For 6 crystals of space group P4/nmm that contain selenium, the lattice parameter a and density of states near the Fermi level were calculated with rev-vdW-DF2, using VASP 6.6.1, and are collected in the table below. The mean atomic mass is simply worked out from the formula, not obtained from the calculations.

```
crystal	a (Å)	DOS within 0.2 eV of the Fermi level (states/eV per atom)	mean atomic mass (u)
CdSnSe2	5.2234	0.252	97.3
Cd2TeSe	4.1704	0.354	107.8
Cd2SeS	3.9533	0.177	84.0
AlAuTeSe	3.8275	0.250	107.6
CuSe	3.7463	0.698	71.3
NiSe	3.6055	1.135	68.8
```

The lattice parameter a ranges from 3.6055 Å for NiSe to 5.2234 Å for CdSnSe2. As a tendency, a larger lattice parameter a goes with a higher mean atomic mass. A few crystals may depart from it.

An exception can be seen in CdSnSe2 and Cd2TeSe. With a lattice parameter a of 5.2234 Å against 4.1704 Å, CdSnSe2 has the larger lattice parameter a, and still its mean atomic mass is lower: 97.3 u against 107.8 u for Cd2TeSe. A mean lattice parameter a of 4.4490 Å is found for the 3 crystals that contain cadmium, against 3.7264 Å for the remaining ones.